## Worked example with crystals of space group Cm and their effective electron mass and band gap

We calculated the effective electron mass and band gap for 8 crystals of space group Cm and collected the results in the table below. The method was LDA, and the program was SIESTA. We did not relax the structures in this step. They had already been relaxed with rev-vdW-DF2. The mean atomic mass depended only on the formula, so it was not part of the calculated results.

```
crystal    electron mass (mₑ)  band gap (eV)  mean atomic mass (u)
WMoTe2Se2                0.52           0.74                   115
CdGeSn2O4                0.57           0.77                    61
MgSn3O4                  0.38           1.19                    56
ZnGeSn2O4                0.44           1.17                    55
ZnSnO2                   0.62           1.64                    54
MgSnO2                   0.46           1.32                    44
B5SbN6                   1.05           2.76                    22
InB5N6                   0.69           2.34                    21
```

- The largest band gap in the table belonged to B5SbN6, with 2.76 eV, and the smallest to WMoTe2Se2, with 0.74 eV.
- Next we compared the mean atomic mass with the band gap. Crystals with a higher mean atomic mass mostly had a smaller band gap, though not in every case.
- The trend breaks for MgSn3O4 and ZnGeSn2O4. Although the mean atomic mass of MgSn3O4 is higher (56 u, compared with 55 u for ZnGeSn2O4), the band gap of MgSn3O4 is larger (1.19 eV, compared with 1.17 eV).

A calculation of this kind could not tell us whether all of these crystals can be made. Several of them exist only on paper.